We calculated the longitudinal speed of sound and basal-plane Drude plasma energy of 7 crystals that contain nickel with PBEsol in the unnamed code. The table collects the results.

```
crystal	longitudinal speed of sound (km/s)	basal-plane Drude plasma energy (eV)
In2Ni2SnSb (P-4m2)	4.130	5.163
CoNiSn2 (P4/mmm)	4.147	4.899
Ni3AuSn2 (P6/mmm)	4.483	3.557
InNi3Sn2 (P6/mmm)	4.860	3.062
Al3NiPtIr (P4mm)	5.252	5.361
NiRuSi4 (P4/mmm)	6.584	5.416
Al3NiRhRu (P4mm)	6.838	4.611
```

The basal-plane Drude plasma energy ranges from 3.062 eV for InNi3Sn2 to 5.416 eV for NiRuSi4. The data show no clear connection between the basal-plane Drude plasma energy and the longitudinal speed of sound. For the 4 crystals that contain tin, the mean basal-plane Drude plasma energy is 4.170 eV, compared with 5.129 eV for the rest. For Al3NiPtIr and NiRuSi4, the basal-plane Drude plasma energy is almost the same (5.361 eV, 5.416 eV), while the longitudinal speed of sound differs clearly (5.252 km/s, 6.584 km/s).